**Substitution energy and distance to the site's neighbours, computed for arsenic-doped crystals**

The following table gives substitution energy and distance to the site's neighbours for 9 arsenic-doped crystals, as calculated by UPET at the PET-MAD-S 1.6 level.

| crystal | crystal structure | defect | substitution energy (eV) | mean distance to neighbours (Å) |
|---|---|---|---|---|
| InAg6Sn | P4/mmm | As-doped, cell of 32 atoms | 0.238 | 2.95 |
| Ru | hcp | As-doped, cell of 36 atoms | 0.221 | 2.70 |
| Nb4CoP | P4/mcc | As-doped, cell of 24 atoms | 0.889 | 2.67 |
| Ga2InSb3 | P3m1 | As-doped, cell of 24 atoms | −0.099 | 2.59 |
| Cd2TeS | P-4m2 | As-doped, cell of 32 atoms | 1.168 | 2.56 |
| FeSi | CsCl type | As-doped, cell of 32 atoms | 2.234 | 2.38 |
| Si4Ge3C | Amm2 | As-doped, cell of 32 atoms | −0.152 | 2.37 |
| Zn6SeS5 | P3m1 | As-doped, cell of 36 atoms | 2.497 | 2.36 |
| RuO2 | P4_2/mnm | As-doped, cell of 24 atoms | 0.206 | 1.87 |

Among the crystals listed, substitution energy is highest for As-doped Zn6SeS5 and lowest for As-doped Si4Ge3C, with 2.497 eV and −0.152 eV respectively. There is no evident relation between distance to the site's neighbours and substitution energy among these crystals. With distance to the site's neighbours values of 2.59 Å and 2.56 Å, As-doped Ga2InSb3 and As-doped Cd2TeS are close in distance to the site's neighbours. Their substitution energy differs clearly: −0.099 eV against 1.168 eV. Defect energies are for neutral defects, with atoms exchanged with the pure elements.